Point defects in crystals that contain lead, computed maximum gap near the Fermi level and outward shift of the neighbours

For 18 point defects in crystals that contain lead, the maximum gap near the Fermi level and outward shift of the neighbours were calculated in the unnamed plane-wave code with PBE. The results are tabulated here.

```
crystal	crystal structure	defect	max. gap near the Fermi level (eV)	mean outward shift of neighbours (Å)
PbO	–	Pb vacancy, sheet, cell of 35 atoms	2.36	0.347
ZrTiPb2O6	P4mm	O vacancy (next to 1 Ti), cell of 29 atoms	1.34	0.527
SnPbTe2	C2/m	Pb vacancy, cell of 31 atoms	0.52	-0.002
Pb7SeS6	C2/m	S vacancy (site 2 of 3), cell of 27 atoms	0.35	-0.059
SnPb6Se7	I4/mmm	Pb vacancy (site 2 of 3), cell of 27 atoms	0.38	0.040
YTaPb2O6	Amm2	Pb vacancy, cell of 29 atoms	2.54	0.414
Zn3Cd2PbSe6	Cm	Cd vacancy (site 1 of 2), cell of 35 atoms	1.07	-0.224
CdPb5Te6	C2/m	Pb vacancy (site 1 of 3), cell of 23 atoms	0.60	-0.025
TaNbAl2Pb4O12	I4/mmm	O vacancy (next to 1 Al and 1 Nb), cell of 39 atoms	1.35	0.181
ZrTi2Pb3O9	P4mm	O vacancy (site 1 of 6), cell of 29 atoms	0.91	0.016
CrPb2O5	C2/m	Pb vacancy (3-fold site), cell of 31 atoms	1.23	0.457
Pb3Se2S	Immm	Se-on-Pb antisite (site 2 of 2), cell of 30 atoms	0.29	-0.128
Ca3PbF8	P4/mmm	Ca vacancy (site 2 of 2), cell of 23 atoms	2.97	0.183
ScNbPb2O6	Amm2	Pb vacancy, cell of 29 atoms	2.85	0.256
BaTi2PbO6	Imm2	O vacancy (site 3 of 3), cell of 29 atoms	1.84	0.088
Ba2TiPbO6	P4mm	Ti vacancy, cell of 39 atoms	1.43	0.150
SnPbTeS	R3m	Sn vacancy, cell of 27 atoms	0.51	0.078
Pb4TeSeS2	R3m	Se-on-Te antisite, cell of 32 atoms	0.41	-0.088
```

The Cd vacancy in Zn3Cd2PbSe6 sits at the bottom in outward shift of the neighbours with -0.224 Å. The O vacancy in ZrTiPb2O6 sits at the top with 0.527 Å. Where the outward shift of the neighbours is larger, the maximum gap near the Fermi level is usually larger too. The Pb vacancy in SnPb6Se7 has a larger outward shift of the neighbours than the Cd vacancy in Zn3Cd2PbSe6 (0.040 Å against -0.224 Å). Its maximum gap near the Fermi level is nevertheless smaller: 0.38 eV against 1.07 eV. The O vacancy in TaNbAl2Pb4O12 (0.181 Å) and the Ca vacancy in Ca3PbF8 (0.183 Å) match in outward shift of the neighbours. Their maximum gap near the Fermi level differs: 1.35 eV for the O vacancy in TaNbAl2Pb4O12, 2.97 eV for the Ca vacancy in Ca3PbF8. Averaged over the 5 crystals that contain selenium, the outward shift of the neighbours is -0.092 Å. Averaged over the others, it is 0.205 Å.